## Calculated band gap, volume per atom and density for crystals of space group P-43m that contain tellurium

Below you'll find 15 crystals of space group P-43m that contain tellurium with their band gap, volume per atom and density. These are calculated values. The method was PBE, run in VASP. The mean atomic mass is simply taken from the composition.

| crystal | band gap (eV) | volume per atom (Å³) | mean atomic mass (u) | density (g/cm³) |
|---|---|---|---|---|
| Bi4Te3 | 0.00 | 39.2 | 174.1 | 7.37 |
| Cd3Te5 | 0.00 | 39.0 | 121.9 | 5.20 |
| Be4Te3S | 1.89 | 20.5 | 56.4 | 4.56 |
| LaTe4 | 0.00 | 39.1 | 129.9 | 5.51 |
| PdTe5 | 0.00 | 40.8 | 124.1 | 5.05 |
| Be4TeSe3 | 2.03 | 18.8 | 50.1 | 4.41 |
| Mg3CdTe4 | 1.80 | 34.9 | 87.0 | 4.14 |
| Be3IrTe4 | 0.00 | 21.4 | 91.2 | 7.06 |
| HgTe | 0.00 | 29.1 | 164.1 | 9.35 |
| ZnBe3Te4 | 1.87 | 23.9 | 75.4 | 5.23 |
| MnBe3Te4 | 0.71 | 24.9 | 74.0 | 4.95 |
| MgCd3Te4 | 1.01 | 35.8 | 109.0 | 5.05 |
| Zn3CdTe4 | 0.89 | 31.1 | 102.4 | 5.47 |
| Mg3BeTe4 | 2.32 | 31.3 | 74.0 | 3.93 |
| Te4O | 0.00 | 24.6 | 105.3 | 7.09 |

Crystals with a larger band gap mostly have a lower mean atomic mass. It is a tendency, not a strict rule. MgCd3Te4 is one case that doesn't fit. Its band gap of 1.01 eV is larger than the 0.00 eV of Be3IrTe4. Its mean atomic mass of 109.0 u is higher than the 91.2 u of Be3IrTe4. The mean band gap is 1.71 eV for the 3 crystals that contain magnesium. It is 0.62 eV for all others.